The table below lists the mean nearest-neighbour distance and formation energy of 10 crystals of space group Immm, all calculated with SevenNet-l3i5 in SevenNet.

```
crystal,mean nearest-neighbour distance (Å),formation energy (eV/atom)
GaSbTe3,3.07,-0.10
Au4Pt,2.87,0.03
Hf2TiS6,2.59,-1.16
Ni2Mo,2.56,-0.11
Zr4NbO10,2.21,-3.05
Sr2PdO3,2.19,-2.05
Mg2HgO3,2.13,-1.72
GeSn3O8,1.99,-1.60
Ti3GeO8,1.94,-2.65
Hf2SiSnO8,1.92,-2.75
```

Looking at formation energy and mean nearest-neighbour distance side by side, most crystals with a higher formation energy also show a larger mean nearest-neighbour distance. An example that goes the other way: the formation energy of GeSn3O8 (−1.60 eV/atom) is higher than that of Zr4NbO10 (−3.05 eV/atom), and still GeSn3O8 has a smaller mean nearest-neighbour distance, 1.99 Å compared with 2.21 Å. The mean nearest-neighbour distance spans from 1.92 Å for Hf2SiSnO8 up to 3.07 Å for GaSbTe3.